This table contains density, minimum optical phonon frequency and elastic constant C12 of 10 crystals of space group R-3m that contain nitrogen. The values come from PET-MAD-S 1.6 calculations run in UPET.

```
crystal    density (g/cm³)  min. optical phonon at Γ (cm⁻¹)  C12 (GPa)
Nb5CN4                8.05                               85      195.4
Sc2Nb2CN3             6.05                              123      150.4
ScGaN2                5.73                              143      145.5
Al2Ga5N7              6.55                               80      145.3
Si3Ge3N8              5.44                              160      142.1
Nb3N2                 8.11                               62      139.1
Sc4GaN5               4.88                               98      123.1
Sc4AlN5               4.32                              135      109.6
Hf5C2N3              13.26                               72      108.2
Sc4InN5               5.26                              106       97.7
```

Si3Ge3N8 has the highest minimum optical phonon frequency, at 160 cm⁻¹. Nb3N2 has the lowest, at 62 cm⁻¹. A higher density mostly goes with a lower minimum optical phonon frequency in this table. Compared with Sc4GaN5, ScGaN2 has a higher density (5.73 g/cm³ against 4.88 g/cm³) but a higher minimum optical phonon frequency (143 cm⁻¹ against 98 cm⁻¹), contrary to the tendency.